## Computed density, volume per atom and maximum zone-centre phonon frequency without LO shift across crystals that contain nitrogen

For each of 9 crystals that contain nitrogen, the density, volume per atom and maximum zone-centre phonon frequency without LO shift were calculated with MACE-MPA-0, using MACE 0.3.16, and are entered in the table. Bear in mind that some of these crystals exist only on paper. Calculations like these do not show whether they can be made.

```
crystal               density (g/cm³)  volume per atom (Å³)  max. phonon at Γ, no LO shift (cm⁻¹)
ZnSnN2 (R3m)                      6.2                  14.1                                604.75
Al2Ga3InSb3N3 (P31m)              5.4                  20.1                                615.59
Ti2TaCN2 (P3m1)                   8.3                  10.5                                547.24
La3GaN4 (Pm-3m)                   6.6                  17.2                                268.77
TaNbN2 (I4_1/amd)                11.3                  11.1                                450.86
Zr2N2O (I4/mmm)                   4.1                  18.3                                686.12
Cu3N (ReO3 type)                  6.1                  13.9                                588.03
GaIn5As3N3 (Cm)                   6.0                  21.0                                444.21
HfAlCN (R3m)                      8.9                  10.8                                645.47
```

GaIn5As3N3 has the largest volume per atom, at 21.0 Å³. Ti2TaCN2 has the smallest, at 10.5 Å³. The volume per atom broadly runs against the density: a higher density usually comes with a smaller volume per atom. The trend fails for La3GaN4 and Cu3N. Although the density of La3GaN4 is higher (6.6 g/cm³, against 6.1 g/cm³), its volume per atom is larger, at 17.2 Å³ against 13.9 Å³. La3GaN4 is the denser of the two even though its volume per atom is larger. The reason is its heavier atoms: a mean atomic mass of 67.81 u against 51.16 u for Cu3N. Similar density, different volume per atom: Cu3N has 6.1 g/cm³ and 13.9 Å³, GaIn5As3N3 has 6.0 g/cm³ and 21.0 Å³. Mean volume per atom: 19.4 Å³ for the 3 crystals that contain gallium, 13.1 Å³ for the rest.